The table lists the maximum shift of a host atom, density of states near the Fermi level and defect formation energy of 8 point defects in crystals that contain silicon, calculated with PBEsol in GPAW.

```
crystal    crystal structure                                                       defect  max. shift of a host atom (Å)  DOS within 0.4 eV of the Fermi level (states/eV per atom)  defect formation energy (eV)
Ta2Si                 I4/mcm                                 Ta vacancy, cell of 23 atoms                           0.18                                                      0.582                         3.215
HfSi2                   Cmcm  Hf-on-Si antisite (next to 6 Hf and 2 Si), cell of 30 atoms                           0.22                                                      0.274                         3.294
Si4Ge3C                 Amm2                            Ge interstitial, cell of 33 atoms                           1.14                                                      0.145                         0.127
SiGe2Sn                  R3m         Ge vacancy (next to 1 Si and 3 Sn), cell of 27 atoms                           0.53                                                      0.218                         1.238
Si5GeC4                   Cm                            Cu interstitial, cell of 31 atoms                           0.45                                                      0.092                         3.202
Si4GeSnC4               P3m1                    C vacancy (site 3 of 4), cell of 29 atoms                           0.83                                                      0.161                         2.656
Si3Ge2C                 Imm2                   Si vacancy (next to 1 C), cell of 29 atoms                           0.47                                                      0.191                         2.002
Si7Ge                     R3                            Ge interstitial, cell of 33 atoms                           1.00                                                      0.243                         1.619
```

A higher defect formation energy generally goes with a smaller maximum shift of a host atom in this set. The Hf-on-Si antisite in HfSi2 and the Ta vacancy in Ta2Si depart from this tendency. The Hf-on-Si antisite in HfSi2 has the higher defect formation energy (3.294 eV against 3.215 eV), yet its maximum shift of a host atom (0.22 Å) is larger than that of the Ta vacancy in Ta2Si (0.18 Å). The maximum shift of a host atom of the Ge interstitial in Si4Ge3C, 1.14 Å, is the largest maximum shift of a host atom in the set. At the other end lies the Ta vacancy in Ta2Si, with 0.18 Å.

The defects considered carry no charge, and the energies refer to exchange of atoms with the pure elements.